For 11 crystals of space group P-6m2, this entry gives density of states near the Fermi level and volume per atom as obtained from PBE calculations in CP2K 2026.2.

| crystal | DOS within 0.2 eV of the Fermi level (states/eV per atom) | volume per atom (Å³) |
|---|---|---|
| BaSrZr2Te6 | 0.40 | 35.0 |
| InSb2P3 | 0.37 | 27.5 |
| GaSb2P3 | 0.38 | 26.1 |
| AlSb2P3 | 0.34 | 25.9 |
| Au2PdSn | 0.48 | 21.6 |
| ZrTiSi2 | 0.22 | 18.0 |
| ZnAgSi | 0.23 | 17.2 |
| Cd3Si3B2C2 | 0.25 | 14.9 |
| IrRu5 | 0.85 | 13.9 |
| CdSiN2 | 0.47 | 13.3 |
| ZrTiN2 | 0.28 | 11.0 |

Sorting the table by density of states near the Fermi level does not bring the volumes per atom into any clear order. Replacing one element by the next in its group gives no steady trend in density of states near the Fermi level: AlSb2P3 0.34 states/eV per atom, GaSb2P3 0.38 states/eV per atom, InSb2P3 0.37 states/eV per atom.